### Calculated ionisation energy, surface energy and minimum direct gap of films that contain arsenic

For 11 films that contain arsenic, the ionisation energy, surface energy and minimum direct gap were calculated with VASP 6.6.1 at the r2SCAN level and are given in the table.

| crystal | crystal structure | film | ionisation energy (eV) | surface energy (J/m²) | minimum direct gap (eV) |
|---|---|---|---|---|---|
| Al2AsP(100) | Pmn2_1 | 9.8 Å | 5.866 | 0.85 | 2.227 |
| GaAlAs2(100) | Pmn2_1 | 8.0 Å | 5.447 | 0.78 | 1.468 |
| Ga5As4P(100) | Imm2 | 7.9 Å | 5.281 | 0.75 | 1.353 |
| GaIn2AsP2(010) | Imm2 | 12.3 Å | 5.171 | 0.75 | 1.266 |
| Ga3In2SbAs4(11-20) | R3m | 6.3 Å | 5.135 | 0.60 | 0.795 |
| GaInAs2(100) | Pmn2_1 | 16.5 Å | 5.114 | 0.50 | 1.034 |
| InAs(110) | zinc blende | 10.7 Å | 5.093 | 0.58 | 0.949 |
| Ga4BSb2As3(11-20) | R3m | 6.0 Å | 5.077 | 0.69 | 0.277 |
| Ga2InSbAs2(11-20) | P3m1 | 8.5 Å | 4.991 | 0.41 | 1.179 |
| BiAsSe(110) | Pnma | 7.0 Å | 4.822 | 0.37 | 0.506 |
| CsCd4As3(11-20) | R-3m | 11.2 Å | 4.016 | 0.39 | 0.211 |

Crystals with a higher surface energy mostly also have a higher ionisation energy. The trend is broken by Ga4BSb2As3(11-20) and GaInAs2(100). With 0.69 J/m², Ga4BSb2As3(11-20) has a higher surface energy than GaInAs2(100) with 0.50 J/m², but the ionisation energy of Ga4BSb2As3(11-20) (5.077 eV) is lower than that of GaInAs2(100) (5.114 eV). Separating the 3 crystals that contain phosphorus from the others gives mean surface energies of 0.78 J/m² and 0.54 J/m², respectively. Of all crystals in the table, Al2AsP(100) has the highest surface energy, at 0.85 J/m². BiAsSe(110) has the lowest, at 0.37 J/m².